What follows are the calculated shear modulus, elastic constant C11 and longitudinal speed of sound of 8 crystals of two elements. The method was PBEsol, and the program was Quantum ESPRESSO 7.5.

\begin{tabular}{lrrrr}
\hline
crystal & structure & shear modulus (GPa) & C11 (GPa) & longitudinal speed of sound (km/s) \\
\hline
Cd2C & antifluorite & 38 & 196.35 & 4.302 \\
PtSb2 & Pa-3 & 62 & 236.83 & 4.354 \\
AlRh7 & Fm-3m & 152 & 412.67 & 6.447 \\
SrH2 & fluorite & 26 & 72.05 & 4.852 \\
BaSi2 & CdI2 type & 39 & 118.90 & 5.020 \\
SiGe & P3m1 & 56 & 163.99 & 6.324 \\
ZrMo2 & cubic Laves & 60 & 271.58 & 5.665 \\
PbO & P4\_2/mmc & 12 & 96.11 & 2.911 \\
\hline
\end{tabular}

There is a clear tendency here. The shear modulus is usually higher when the elastic constant C11 is higher. Compare Cd2C with BaSi2. The elastic constant C11 is 196.35 GPa for Cd2C and 118.90 GPa for BaSi2. The shear modulus is 38 GPa for Cd2C and 39 GPa for BaSi2. So Cd2C has the higher elastic constant C11 but the lower shear modulus. At the top of the elastic constant C11 scale sits AlRh7, with 412.67 GPa. At the bottom sits SrH2, with 72.05 GPa.